**Survey of point defects in crystals that contain sulfur: change in volume per atom and distance to the site's neighbours**

Each of the 13 point defects in crystals that contain sulfur in the table has its change in volume per atom and distance to the site's neighbours from a calculation with r2SCAN, run in the unnamed code.

| crystal | crystal structure | defect | change in volume (%) | mean distance to neighbours (Å) |
|---|---|---|---|---|
| Cu2ZnSnS4 | I-4 | W-doped, cell of 32 atoms | -1.261 | 2.3152 |
| Co2NiS4 | spinel | 6.25% As | 0.714 | 2.3290 |
| LiAuS | Fddd | Zn-doped, cell of 24 atoms | -0.381 | 2.3817 |
| KY2CuS4 | Cmcm | Pd-doped, cell of 32 atoms | 0.555 | 2.4407 |
| CuBS2 | I-42d | Cd-doped, cell of 40 atoms | 1.886 | 2.4614 |
| CdHgTeS | R3m | Al-doped, cell of 28 atoms | -0.559 | 2.5330 |
| Nb3S4 | P6_3/m | P-doped, cell of 28 atoms | 0.042 | 2.5441 |
| ZnS | wurtzite | 12.5% Te | 5.251 | 2.5501 |
| Zn5CdTe5S | P3m1 | Cu-doped, cell of 48 atoms | -1.670 | 2.5591 |
| Sn2SeS3 | R-3m | 25% Sb | 0.613 | 2.6446 |
| Na2In3AgS6 | C2/m | As-doped, cell of 36 atoms | 0.798 | 2.7875 |
| HgS | zinc blende | Cl-doped, cell of 32 atoms | 1.920 | 2.9040 |
| SrS3 | Aea2 | 12.5% Lu | -2.888 | 3.0259 |

Sorting by change in volume per atom leaves the distance to the site's neighbours without a recognisable pattern. ZnS with 12.5% Te has the largest change in volume per atom in the table, 5.251 %, and SrS3 with 12.5% Lu has the smallest, at -2.888 %.